The table below lists the change in volume per atom and distance to the site's neighbours of 18 point defects in crystals that contain indium, which I calculated with PET-OMat-S in UPET.

```
crystal      crystal structure                      defect  change in volume (%)  mean distance to neighbours (Å)
GaIn2As3                  P3m1  Si-doped, cell of 24 atoms                -2.107                           2.4426
GaIn4P5                    R3m  Zn-doped, cell of 30 atoms                -1.768                           2.4050
NaIn2TlC2                P-6m2  Zn-doped, cell of 24 atoms                -0.579                           3.6443
GaInTe2                 I4/mcm  Mg-doped, cell of 32 atoms                -0.454                           2.8189
InCo3SnS2                 R-3m  Sb-doped, cell of 28 atoms                -0.205                           2.6530
Ga3In3As5P                  R3  Cd-doped, cell of 48 atoms                -0.167                           2.6163
AlGaIn2Sb4               P-4m2                    6.25% Sn                 0.006                           2.7445
GaIn2Sb3                  P3m1  Hf-doped, cell of 24 atoms                 0.244                           2.8131
In2Ge2O7                  C2/m   N-doped, cell of 33 atoms                 0.561                           1.8351
In5Sb2P3                  Imm2   S-doped, cell of 30 atoms                 0.672                           2.7142
ScIn5N6                     R3   C-doped, cell of 24 atoms                 0.768                           2.1825
Al2Ga3InSb6               P3m1                    16.7% Hg                 0.792                           2.8157
In                         bcc  Bi-doped, cell of 32 atoms                 1.121                           3.3751
AlGaIn2P4                P-4m2  Cd-doped, cell of 32 atoms                 1.489                           2.5527
In2B3N5                   Imm2                       20% C                 1.873                           1.7735
Ga2InN3                   P3m1                      25% Ge                 1.999                           1.9957
AlInS3                     R-3   I-doped, cell of 30 atoms                 4.526                           3.1256
Mg2InAgS4                I-42m                      25% Bi                10.072                           2.8885
```

The change in volume per atom did not follow the distance to the site's neighbours in any clear way here. The 3 crystals that contain nitrogen had a mean distance to the site's neighbours of 1.9839 Å, against 2.7630 Å for the rest.